We compute the band gaps of 10 crystals of space group C2/c with HSE06@PBE, using GPAW 26.7.0, and collect the results in the table below. We relax all crystal structures with r2SCAN before these calculations. The mean atomic mass column reflects the composition only and is not a result of the calculations.

```
crystal   mean atomic mass (u)  band gap (eV)
SiGe2                     57.8            1.0
Cd2As3I                   96.1            1.3
AgSbS2                    73.4            2.2
KSbS2                     56.2            2.3
K2P4S7                    32.8            2.4
Na3BSe3                   45.2            3.0
NaCdBO3                   32.4            3.8
Mg3Al2N4                  20.3            4.1
Al2Ge2O7                  28.3            5.6
YNbO4                     41.0            5.7
```

The mean atomic mass and the band gap run in opposite directions: where the mean atomic mass is higher, the band gap is usually smaller. Compared with NaCdBO3, YNbO4 has a higher mean atomic mass (41.0 u against 32.4 u), yet a larger band gap (5.7 eV against 3.8 eV), contrary to the trend.